## Calculated values of maximum gap near the Fermi level and maximum shift of a host atom across selenium vacancies

We compute the maximum gap near the Fermi level and maximum shift of a host atom of 7 selenium vacancies with PBE+D3, using CP2K 2026.2, and collect the results in the table below.

```
crystal     crystal structure                                                                              defect  max. gap near the Fermi level (eV)  max. shift of a host atom (Å)
Cd2TeSe                 P-4m2                                                        Se vacancy, cell of 31 atoms                                1.13                           0.78
Sb2TeSe2                  R3m  Se vacancy (3-fold site), +3% biaxial strain in the (0001) plane, cell of 34 atoms                                0.26                           0.08
SnSeS                  P2_1/m                                                        Se vacancy, cell of 23 atoms                                0.40                           0.46
Al4TeSe2S                P3m1                                          Se vacancy (site 1 of 2), cell of 31 atoms                                0.34                           0.19
Zn3CdSe2S2               P3m1                                Se vacancy (next to 3 Cd and 1 Zn), cell of 31 atoms                                1.48                           0.56
Te2Se7                     P1                                          Se vacancy (site 5 of 7), cell of 35 atoms                                0.46                           0.24
Al4Se3S                  P3m1                                          Se vacancy (site 3 of 3), cell of 31 atoms                                0.71                           0.24
```

- The maximum shift of a host atom and the maximum gap near the Fermi level follow a common trend: where the maximum shift of a host atom is larger, the maximum gap near the Fermi level is usually larger too.
- One exception is the Se vacancy in SnSeS: its maximum shift of a host atom is larger than that of the Se vacancy in Al4Se3S (0.46 Å against 0.24 Å), yet its maximum gap near the Fermi level is smaller (0.40 eV against 0.71 eV).
- Of all entries, the Se vacancy in Zn3CdSe2S2 shows the largest maximum gap near the Fermi level, at 1.48 eV, while the Se vacancy in Sb2TeSe2 shows the smallest maximum gap near the Fermi level, at 0.26 eV.